### Crystals that contain silicon: minimum direct gaps

We calculated the minimum direct gaps of 10 crystals that contain silicon with MVS, using VASP, and the results are listed below. The crystal structures had been relaxed with HSE06 before these calculations. We list the mean atomic mass for reference. It is obtained from the formula alone.

<table>
<tr><th>crystal</th><th>minimum direct gap (eV)</th><th>mean atomic mass (u)</th></tr>
<tr><td>Ag2HgSiTe3O (Cm)</td><td>1.55</td><td>105.4</td></tr>
<tr><td>SiGe (P6_3mc)</td><td>1.53</td><td>50.4</td></tr>
<tr><td>SiO2 (P3_221)</td><td>7.32</td><td>20.0</td></tr>
<tr><td>SiC (P6_3mc)</td><td>3.67</td><td>20.0</td></tr>
<tr><td>SiC (P3m1)</td><td>3.42</td><td>20.0</td></tr>
<tr><td>SiSn (P6_3mc)</td><td>1.25</td><td>73.4</td></tr>
<tr><td>MgSiP2 (I-42d)</td><td>1.82</td><td>28.6</td></tr>
<tr><td>Ag2HgSiTe3Se (Cm)</td><td>1.16</td><td>113.3</td></tr>
<tr><td>Ag2HgSiTe3S (Cm)</td><td>1.36</td><td>107.4</td></tr>
<tr><td>SiO2 (rutile)</td><td>6.97</td><td>20.0</td></tr>
</table>

The minimum direct gap ranges from 1.16 eV for Ag2HgSiTe3Se up to 7.32 eV for SiO2 (P3_221). Crystals with a higher mean atomic mass tend to have a smaller minimum direct gap, though not in every case. Compare Ag2HgSiTe3O with SiGe: Ag2HgSiTe3O has a higher mean atomic mass (105.4 u versus 50.4 u), and still its minimum direct gap of 1.55 eV is larger than the 1.53 eV of SiGe. The mean minimum direct gap is 5.28 eV for the 3 crystals that contain oxygen and 2.03 eV for all others. Replacing one element by the next heavier member of its group lowers the minimum direct gap at each step: Ag2HgSiTe3O 1.55 eV, Ag2HgSiTe3S 1.36 eV, Ag2HgSiTe3Se 1.16 eV.